# Calculated densities of states near the Fermi level for crystals that contain gold

We calculate the densities of states near the Fermi level of 10 crystals that contain gold with PBE, running PySCF 2.15.1, and collect the results in this table. The crystal structures come from an earlier relaxation with PBEsol. The mean atomic mass column needs only the formula of each crystal, not a calculation.

| crystal | structure | DOS within 0.2 eV of the Fermi level (states/eV per atom) | mean atomic mass (u) |
|---|---|---|---|
| NdAuPb | P6_3mc | 1.999 | 182.8 |
| NdAuPb | P6_3/mmc | 2.906 | 182.8 |
| LaGdAu4 | F-43m | 0.856 | 180.7 |
| LaAuSb2 | P4/nmm | 0.297 | 144.8 |
| AuSe | C2/m | 0.171 | 138.0 |
| InAg2Au | P3m1 | 0.207 | 131.9 |
| InAuPd2 | P3m1 | 0.518 | 131.2 |
| Cu3Au3Sn2 | P-6m2 | 0.263 | 127.4 |
| InCu2Au | P3m1 | 0.257 | 109.7 |
| Li2AuSb | F-43m | 0.072 | 83.2 |

Li2AuSb shows the lowest density of states near the Fermi level (0.072 states/eV per atom), while NdAuPb (P6_3/mmc) shows the highest (2.906 states/eV per atom). A higher density of states near the Fermi level generally goes with a higher mean atomic mass in this table. The tendency does not hold for Cu3Au3Sn2 and AuSe. Although Cu3Au3Sn2 has a higher density of states near the Fermi level (0.263 states/eV per atom, against 0.171 states/eV per atom for AuSe), its mean atomic mass of 127.4 u is lower than the 138.0 u of AuSe.